### Distance to the site's neighbours and change in volume per atom calculated for point defects in crystals that contain tin

What follows is a table of 7 point defects in crystals that contain tin. The distance to the site's neighbours and change in volume per atom given for each were calculated in tblite with GFN1-xTB.

| crystal | crystal structure | defect | mean distance to neighbours (Å) | change in volume (%) |
|---|---|---|---|---|
| Si2GeSn | R3m | C-doped, cell of 28 atoms | 2.141 | -5.04 |
| SiGeSn | P3m1 | 25% B | 2.278 | -6.72 |
| Si5Ge3Sn2 | R3m | 16.7% Sb | 2.581 | -0.47 |
| Ge11Sn5 | Pmm2 | 4.55% As | 2.593 | 0.32 |
| Si2Ge3Sn | Pmn2_1 | 8.33% Sb | 2.652 | 0.65 |
| Ge3Sn | P3m1 | 12.5% In | 2.657 | -0.85 |
| Si4Sn | C2/m | 16.7% Bi | 2.701 | 0.64 |

Crystals with a larger distance to the site's neighbours tend to have a larger change in volume per atom as well, though the rule is not without exceptions. The tendency does not hold for Ge3Sn with 12.5% In and Ge11Sn5 with 4.55% As. Here the crystal with the larger distance to the site's neighbours, Ge3Sn with 12.5% In (2.657 Å against 2.593 Å), has the smaller change in volume per atom: -0.85 % against 0.32 %. The largest change in volume per atom in the table belongs to Si2Ge3Sn with 8.33% Sb (0.65 %), the smallest to SiGeSn with 25% B (-6.72 %).